# The volume per atom and formation energy of crystals that contain niobium

Here we compare 15 crystals that contain niobium by their volume per atom and formation energy. The values are not measured but calculated, with r2SCAN in VASP.

\begin{tabular}{lrrr}
\hline
crystal & structure & volume per atom (Å³) & formation energy (eV/atom) \\
\hline
NbAlO4 & P2\_12\_12 & 10.16 & -3.070 \\
Nb2CrCN2 & Imm2 & 10.37 & -0.851 \\
Ta2NbN3 & P3 & 11.43 & -1.378 \\
Nb3VSiC3 & P3m1 & 11.98 & -0.619 \\
Ba2SrCaNb4O12 & I4/mmm & 13.37 & -3.128 \\
HfNb2Pb3O9 & Cmmm & 13.57 & -2.414 \\
TiNbMo2Si8 & Pm & 14.09 & -0.254 \\
Hf5NbB4 & P4/m & 14.18 & -0.541 \\
NbIr2MoSi2 & Pmn2\_1 & 14.53 & -0.753 \\
NbZn2 & cubic Laves & 14.74 & -0.222 \\
Nb2NiPt & P2/m & 15.22 & -0.390 \\
NbW2Mo3 & C2/m & 16.11 & -0.055 \\
NbW6 & C2/m & 16.19 & -0.039 \\
TiTa8NbMo2 & P-1 & 17.56 & -0.053 \\
TaNbSb2 & Cm & 21.19 & -0.103 \\
\hline
\end{tabular}

There is a tendency for formation energy and volume per atom to go together: a higher formation energy generally comes with a larger volume per atom. Not every pair fits, however. For Nb2CrCN2 and Ba2SrCaNb4O12 the formation energy is -0.851 eV/atom and -3.128 eV/atom, and the volume per atom is 10.37 Å³ and 13.37 Å³, so the higher formation energy here goes with the smaller volume per atom. The 3 crystals that contain tantalum have a mean volume per atom of 16.73 Å³, the others one of 13.71 Å³.